**A comparison of mean nearest-neighbour distance, work function and density of states near the Fermi level among films that contain zinc**

Here we give the mean nearest-neighbour distance, work function and density of states near the Fermi level for 15 films that contain zinc. These are calculated values, obtained with PBEsol in the unnamed code.

| crystal | crystal structure | film | mean nearest-neighbour distance (Å) | work function (eV) | DOS within 0.2 eV of the Fermi level (states/eV per atom) |
|---|---|---|---|---|---|
| Th4ZnAg(101) | – | 9 Å, Zn at the surface | 3.013 | 3.38 | 1.385 |
| Th3LaZn2(110) | Fmm2 | 7.3 Å | 2.966 | 3.23 | 1.298 |
| Th4ZnCu(101) | – | 9 Å, Zn at the surface | 2.946 | 3.42 | 1.349 |
| Zr6ZnSb2(10-10) | P-62m | 6.6 Å | 2.796 | 3.82 | 1.563 |
| Lu4Zn2CuIr(10-10) | R-3m | 4.1 Å | 2.715 | 3.24 | 0.840 |
| BaZnGaPt(11-20) | R3m | 6.6 Å | 2.671 | 2.87 | 0.510 |
| TiZnTe4(100) | P2/m | 5.9 Å | 2.669 | 5.18 | 0.357 |
| Zn5Au(10-10) | P-62m | 16.5 Å | 2.633 | 3.86 | 0.214 |
| ZnGaAu(10-10) | – | 12 Å, Au at the surface | 2.633 | 4.67 | 0.366 |
| Zn3Ru(100) | I4/mmm | 5.6 Å | 2.571 | 4.59 | 0.851 |
| BaZn2P2(100) | I4/mmm | 5.9 Å | 2.525 | 3.76 | 0.126 |
| Zn2NiPt(110) | – | 9 Å, Ni at the surface | 2.512 | 4.98 | 0.395 |
| ZnCu(11-20) | R-3m | 6.6 Å | 2.500 | 4.34 | 0.379 |
| ZnAl4Ni(100) | I422 | 6.0 Å | 2.398 | 4.39 | 0.415 |
| Mn5Zn2Al3Co10(110) | – | 10 Å, Zn at the surface | 2.389 | 4.83 | 1.029 |

At the two ends of the work function range stand TiZnTe4(100), at the top with 5.18 eV, and BaZnGaPt(11-20), at the bottom with 2.87 eV. In this set, a larger mean nearest-neighbour distance generally comes with a smaller work function, although the relation is not strict.

The rule does not hold for every pair. Although TiZnTe4(100) has the larger mean nearest-neighbour distance (2.669 Å, compared with 2.500 Å for ZnCu(11-20)), its work function of 5.18 eV is larger than the 4.34 eV of ZnCu(11-20). The same kind of exception appears for Th4ZnAg(101) and BaZnGaPt(11-20). With 3.013 Å, Th4ZnAg(101) has a larger mean nearest-neighbour distance than BaZnGaPt(11-20), which has 2.671 Å. Even so, the work function of Th4ZnAg(101) (3.38 eV) is larger than that of BaZnGaPt(11-20) (2.87 eV).